The table lists the work function and density of states near the Fermi level of 11 films that contain niobium, which we calculate with PBE in PySCF 2.15.1.

```
crystal,crystal structure,film,work function (eV),DOS within 0.2 eV of the Fermi level (states/eV per atom)
NbN(11-20),WC type,5.9 Å,4.074,0.64
NbW(010),Cmmm,13.7 Å,4.710,0.79
Ta3Nb2C5(001),–,"11 Å, Nb at the surface",3.724,0.33
Nb2W2Mo(100),C2/m,13.2 Å,4.286,0.74
HfNbC2(001),–,"9 Å, Hf at the surface",3.742,0.28
NbAlRu2(110),P4/mmm,6.6 Å,4.837,0.75
TaNb2N3(10-10),–,"8 Å, Ta at the surface",3.982,0.48
NbC(001),–,"9 Å, Nb at the surface",3.704,0.40
TaNbRu2(110),P4/mmm,8.7 Å,4.753,1.00
Nb3Mo4(100),C2/m,10.1 Å,4.231,1.02
TaNb2(001),Fmmm,21.1 Å,4.759,1.37
```

Crystals with a larger work function mostly have a higher density of states near the Fermi level as well. An exception is NbAlRu2(110), whose work function of 4.837 eV is larger than that of Nb3Mo4(100) (4.231 eV), while its density of states near the Fermi level, 0.75 states/eV per atom, is lower than that of Nb3Mo4(100), 1.02 states/eV per atom. Of all entries, NbAlRu2(110) has the largest work function, at 4.837 eV, and NbC(001) has the smallest, at 3.704 eV.